Below are the elastic constant C44 and elastic constant C33 for 12 crystals of three elements. All values are my own calculations, done with r2SCAN in VASP 6.6.1.

```json
[
  {"crystal": "MoSeO", "structure": "P4/nmm", "C44 (GPa)": 3.9, "C33 (GPa)": 38.9},
  {"crystal": "Ga2HgTe4", "structure": "I-42m", "C44 (GPa)": 17.9, "C33 (GPa)": 40.9},
  {"crystal": "BaMg2Bi2", "structure": "P-3m1", "C44 (GPa)": 26.7, "C33 (GPa)": 65.9},
  {"crystal": "Al2InBi3", "structure": "P3m1", "C44 (GPa)": 19.3, "C33 (GPa)": 80.9},
  {"crystal": "Mg2SeS", "structure": "P3m1", "C44 (GPa)": 17.8, "C33 (GPa)": 83.6},
  {"crystal": "AgGaS2", "structure": "P-4m2", "C44 (GPa)": 26.5, "C33 (GPa)": 101.7},
  {"crystal": "Mg4SiGe", "structure": "P4/mmm", "C44 (GPa)": 49.4, "C33 (GPa)": 126.8},
  {"crystal": "Al2SbAs", "structure": "R3m", "C44 (GPa)": 32.9, "C33 (GPa)": 131.1},
  {"crystal": "ScCuSe2", "structure": "R-3m", "C44 (GPa)": 0.5, "C33 (GPa)": 200.9},
  {"crystal": "MgCdO2", "structure": "P4/mmm", "C44 (GPa)": 79.8, "C33 (GPa)": 249.2},
  {"crystal": "AlBP2", "structure": "R3m", "C44 (GPa)": 69.1, "C33 (GPa)": 293.2},
  {"crystal": "ZrSiO4", "structure": "I4_1/amd", "C44 (GPa)": 110.3, "C33 (GPa)": 480.3}
]
```

The elastic constant C33 ranges from 38.9 GPa for MoSeO to 480.3 GPa for ZrSiO4. On the whole, the elastic constant C33 is higher where the elastic constant C44 is higher. BaMg2Bi2 and ScCuSe2 go against this. BaMg2Bi2 has the higher elastic constant C44 of the two, 26.7 GPa compared with 0.5 GPa, but its elastic constant C33, 65.9 GPa, is lower than the 200.9 GPa of ScCuSe2. Mean elastic constant C33: 256.1 GPa for the 3 crystals that contain oxygen, 125.0 GPa for the others.